### Crystals that contain magnesium, calculated minimum optical phonon frequency, Young's modulus, elastic constant C33 and elastic constant C12

We calculated minimum optical phonon frequency, Young's modulus, elastic constant C33 and elastic constant C12 for 16 crystals that contain magnesium with PET-OMat-S, using UPET 0.3.1. The table gives the results.

| crystal | min. optical phonon at Γ (cm⁻¹) | Young's modulus (GPa) | C33 (GPa) | C12 (GPa) |
|---|---|---|---|---|
| Mg2Mn2N (P4/mmm) | 100.3 | 114 | 121.6 | 19.2 |
| MgCdHgTe3 (P3m1) | 23.1 | 34 | 56.8 | 26.2 |
| MgMnTe2 (P3m1) | 20.6 | 31 | 56.4 | 31.6 |
| Mg2AlCuTe4 (I-42m) | 53.1 | 45 | 57.2 | 31.7 |
| Mg5TeSeS3 (R3m) | 34.4 | 46 | 83.1 | 34.3 |
| MgPb2S3 (P-3m1) | 51.7 | 76 | 103.8 | 36.1 |
| Li2MgSiGe2 (R3m) | 60.7 | 59 | 94.0 | 36.7 |
| Mg7CdTe2S6 (P3m1) | 21.8 | 43 | 77.0 | 37.3 |
| MgZn3Se4 (P3m1) | 40.5 | 61 | 98.6 | 39.1 |
| Mg2Cd4Se3S3 (P3m1) | 24.5 | 44 | 77.4 | 40.4 |
| Mg4CdS5 (P3m1) | 25.7 | 51 | 83.2 | 45.3 |
| MgTiIn2S6 (R3) | 64.3 | 66 | 104.4 | 61.0 |
| MgSnN2 (P3m1) | 129.1 | 151 | 193.7 | 81.3 |
| Mg4CdCoO6 (P-3m1) | 75.7 | 205 | 289.6 | 84.6 |
| MgCdCu2O4 (R3m) | 43.8 | 69 | 191.9 | 92.9 |
| MgHfOs2C4 (P4mm) | 52.0 | 145 | 302.8 | 154.2 |

In most cases, the minimum optical phonon frequency increases as the Young's modulus does. Against this tendency, MgZn3Se4 has a higher Young's modulus than Mg2AlCuTe4 (61 GPa against 45 GPa) and still a lower minimum optical phonon frequency (40.5 cm⁻¹ against 53.1 cm⁻¹). The tendency also fails for MgPb2S3 and Li2MgSiGe2. With Young's modulus values of 76 GPa and 59 GPa, MgPb2S3 has the higher Young's modulus, yet its minimum optical phonon frequency, 51.7 cm⁻¹, is lower than that of Li2MgSiGe2, 60.7 cm⁻¹. The minimum optical phonon frequency ranges from 20.6 cm⁻¹ for MgMnTe2 to 129.1 cm⁻¹ for MgSnN2.